### Gap between filled and empty levels and defect formation energy for a set of point defects in crystals that contain gallium

Calculations with r2SCAN in the unnamed code supply the gap between filled and empty levels and defect formation energy of 15 point defects in crystals that contain gallium, and these values make up the table below.

```
crystal,crystal structure,defect,gap between filled and empty levels (eV),defect formation energy (eV)
GaInN2,Cm,"N vacancy (site 6 of 6), cell of 35 atoms",0.000,2.397
Ga3InO6,Cm,"O vacancy (site 1 of 6), cell of 29 atoms",2.379,4.633
AlGa3O6,R3,"Ga vacancy (site 3 of 3), cell of 39 atoms",0.303,9.662
CaGa4O7,C2/c,"Ga vacancy (site 2 of 2), cell of 23 atoms",1.039,10.088
GaIn2SbAs2,P3m1,"As interstitial, cell of 37 atoms",0.000,2.571
ScZn3GaO6,R3m,"O vacancy (site 3 of 6), cell of 32 atoms",1.213,4.603
GaN,zinc blende,"Ga vacancy, cell of 31 atoms",0.638,6.098
YScGaN3,P3m1,"N vacancy (next to 3 Sc and 3 Y), cell of 23 atoms",0.000,4.629
Al2GaInO6,R3,"Al vacancy (site 2 of 2), cell of 39 atoms",0.225,12.673
GaIn2P3,P3m1,"In-on-Ga antisite (site 2 of 2), cell of 36 atoms",1.043,0.072
GaInO3,R32,"Ga-on-In antisite, cell of 40 atoms",2.290,-0.542
Mg2Al3GaO8,R-3m,"Al-on-Mg antisite, cell of 28 atoms",0.000,2.696
Ga2SbAs,P-4m2,"Ga vacancy, cell of 31 atoms",0.000,2.639
Ga4In3As2P5,Cm,"P vacancy (site 3 of 5), cell of 27 atoms",0.000,2.948
YGaO3,R32,"Ga-on-Y antisite, cell of 40 atoms",3.571,3.999
```

In this table, the gap between filled and empty levels and the defect formation energy show no clear relation to each other. All defects considered here are neutral. Their energies are given for atoms exchanged with the pure elements.